For 8 point defects in crystals that contain tungsten, the table gives the change in volume per atom and distance to the site's neighbours as obtained from MACE-MPA-0 calculations carried out with MACE 0.3.16.

<table>
<tr><th>crystal</th><th>crystal structure</th><th>defect</th><th>change in volume (%)</th><th>mean distance to neighbours (Å)</th></tr>
<tr><td>W3MoO12</td><td>P4mm</td><td>8.33% N</td><td>1.874</td><td>1.7235</td></tr>
<tr><td>W7Mo</td><td>C2/m</td><td>Zr-doped, cell of 24 atoms</td><td>1.310</td><td>2.7937</td></tr>
<tr><td>W3MoSi4Ge4</td><td>I4mm</td><td>25% In</td><td>5.384</td><td>2.8079</td></tr>
<tr><td>TaNbW2</td><td>P2/m</td><td>12.5% Zr</td><td>0.619</td><td>2.8410</td></tr>
<tr><td>ReW6</td><td>C2/m</td><td>16.7% V</td><td>-1.990</td><td>2.7032</td></tr>
<tr><td>WSi2</td><td>I4/mmm</td><td>Be-doped, cell of 27 atoms</td><td>-0.665</td><td>2.5987</td></tr>
<tr><td>WO3</td><td>Pmmn</td><td>Nb-doped, −1% biaxial strain in the (100) plane, cell of 32 atoms</td><td>0.306</td><td>1.9742</td></tr>
<tr><td>W</td><td>Pm-3n</td><td>Ta-doped, cell of 32 atoms</td><td>0.483</td><td>2.8482</td></tr>
</table>

Of the crystals listed, Ta-doped W has the largest distance to the site's neighbours, 2.8482 Å, and W3MoO12 with 8.33% N the smallest, 1.7235 Å. Knowing the change in volume per atom of a crystal in this table tells us little about its distance to the site's neighbours.